Listed here are 15 point defects in crystals that contain silicon together with their maximum shift of a host atom, outward shift of the neighbours and defect formation energy, which were obtained from PBEsol calculations in GPAW 26.7.0.

| crystal | crystal structure | defect | max. shift of a host atom (Å) | mean outward shift of neighbours (Å) | defect formation energy (eV) |
|---|---|---|---|---|---|
| Si5Ge3 | Cm | Ge vacancy (site 1 of 3), cell of 31 atoms | 2.29 | −0.633 | 3.01 |
| Si9Ge | R3m | Si vacancy (site 8 of 9), cell of 29 atoms | 2.01 | −0.571 | 2.69 |
| SiGe7 | R3 | Si vacancy, cell of 31 atoms | 1.13 | −0.384 | 1.76 |
| Si4GeC | Imm2 | C-on-Si antisite (next to 1 Ge and 3 Si), cell of 30 atoms | 0.37 | −0.299 | 1.09 |
| SiGe | Imm2 | Si vacancy (site 4 of 5), cell of 29 atoms | 0.32 | −0.259 | 3.07 |
| Si3Ge | R3m | Si vacancy (next to 1 Ge and 3 Si), cell of 27 atoms | 0.43 | −0.252 | 3.52 |
| Ta3NbSi4C8 | I-4m2 | Si-on-Ta antisite (site 2 of 2), cell of 32 atoms | 0.14 | −0.139 | −0.89 |
| Si2Ge | Cm | Si vacancy (site 1 of 8), cell of 23 atoms | 0.26 | −0.121 | 2.82 |
| SiP2 | Pa-3 | Si vacancy, cell of 23 atoms | 0.12 | −0.111 | 2.52 |
| TaSiC2 | R3m | C vacancy (next to 3 Si and 1 Ta), cell of 27 atoms | 0.35 | −0.088 | 1.43 |
| Si3Ge2 | Imm2 | Si-on-Ge antisite (next to 4 Ge), cell of 30 atoms | 0.04 | −0.040 | 0.06 |
| Co4Si3Ge | R3 | Co-on-Ge antisite, cell of 32 atoms | 0.09 | −0.026 | 1.31 |
| WMoSi3Ge | P4mm | Mo-on-W antisite, cell of 24 atoms | 0.00 | −0.003 | −0.48 |
| Ti2SiGe | Pmmm | Ge-on-Si antisite, cell of 32 atoms | 0.05 | 0.025 | 0.08 |
| CrSiTe3 | – | Si-on-Cr antisite, sheet, cell of 30 atoms | 0.05 | 0.037 | 0.60 |

There is a general tendency for the outward shift of the neighbours to be smaller where the maximum shift of a host atom is larger. This does not hold for the C vacancy in TaSiC2 compared with the Si-on-Ta antisite in Ta3NbSi4C8. With a larger maximum shift of a host atom, 0.35 Å versus 0.14 Å, the C vacancy in TaSiC2 nonetheless has a larger outward shift of the neighbours, −0.088 Å versus −0.139 Å.

The Si-on-Cr antisite in CrSiTe3 and the Mo-on-W antisite in WMoSi3Ge provide a further exception: with 0.05 Å, the maximum shift of a host atom of the Si-on-Cr antisite in CrSiTe3 is larger than the 0.00 Å of the Mo-on-W antisite in WMoSi3Ge, while the outward shift of the neighbours of the Si-on-Cr antisite in CrSiTe3, at 0.037 Å, is larger than that of the Mo-on-W antisite in WMoSi3Ge (−0.003 Å). With 2.29 Å, the Ge vacancy in Si5Ge3 shows the largest maximum shift of a host atom in the table, while the smallest maximum shift of a host atom, 0.00 Å, belongs to the Mo-on-W antisite in WMoSi3Ge. All defects are treated as neutral. Their energies are given for atoms exchanged with the pure elements.